Here we collect 8 crystals of space group P4/mmm that contain fluorine together with their band gap, elastic constant C13 and lattice parameter c. Every value was calculated with r2SCAN, using VASP 6.6.1.

| crystal | band gap (eV) | C13 (GPa) | c (Å) |
|---|---|---|---|
| CsGeI2F | 0.84 | 16 | 4.356 |
| CuGePF | 0.00 | 54 | 4.441 |
| CuSnPF | 0.00 | 40 | 4.491 |
| CuPbPF | 0.00 | 34 | 4.584 |
| TiSF2 | 0.34 | 25 | 4.621 |
| SnSF2 | 0.00 | 4 | 4.741 |
| HfSF2 | 1.91 | 15 | 4.824 |
| ZrSF2 | 1.54 | 14 | 4.880 |

Of all the crystals in the table, CuGePF has the highest elastic constant C13, 54 GPa, and SnSF2 the lowest, 4 GPa. Crystals with a higher elastic constant C13 mostly have a smaller lattice parameter c. CuSnPF and CsGeI2F go against this. Although CuSnPF has the higher elastic constant C13 of the two (40 GPa and 16 GPa), its lattice parameter c of 4.491 Å is larger than the 4.356 Å of CsGeI2F. The 3 crystals that contain phosphorus have a mean elastic constant C13 of 43 GPa, the others one of 15 GPa. In TiSF2 25 GPa, ZrSF2 14 GPa, HfSF2 15 GPa, one element moves down its group, but the elastic constant C13 does not follow a steady rise or fall.

Whether all of these crystals can be made is not something these calculations reveal. Some exist only on paper.